The table lists the volume per atom and minimum direct gap of 16 crystals of two elements, calculated with PW91 in SIESTA 5.4.2.

```
crystal	structure	volume per atom (Å³)	minimum direct gap (eV)
BeO	wurtzite	6.98	7.48
SiO2	P6_3/mmc	17.65	5.95
AlN	wurtzite	10.69	4.16
SrH2	Pnma	15.00	3.90
GeO2	P1	19.44	3.60
MgO	P6_3/mmc	11.59	3.15
BaO2	I4/mmm	17.16	2.41
Li3As	Fm-3m	14.64	2.22
KS	P-62m	30.96	1.73
GaP	zinc blende	21.23	1.54
CdS	zinc blende	25.62	1.15
FeS2	Pnnm	13.79	1.13
AlSb	wurtzite	30.54	1.02
SiSn	zinc blende	28.35	0.33
SiSn	P3m1	28.30	0.29
SiGe	Cm	22.34	0.24
```

Of all entries, BeO has the largest minimum direct gap, at 7.48 eV. SiGe has the smallest, at 0.24 eV. Where the minimum direct gap is larger, the volume per atom is mostly smaller. The trend does not hold for GeO2 against FeS2. Although GeO2 has a larger minimum direct gap, 3.60 eV compared with 1.13 eV, its volume per atom of 19.44 Å³ is larger than the 13.79 Å³ of FeS2. KS and SiGe form a further exception. Although KS has a larger minimum direct gap (1.73 eV, compared with 0.24 eV for SiGe), its volume per atom is larger: 30.96 Å³, compared with 22.34 Å³. The 5 crystals that contain oxygen have a mean minimum direct gap of 4.52 eV, against 1.61 eV for the others. CdS and FeS2 have nearly the same minimum direct gap, 1.15 eV and 1.13 eV, but clearly different volumes per atom, 25.62 Å³ and 13.79 Å³.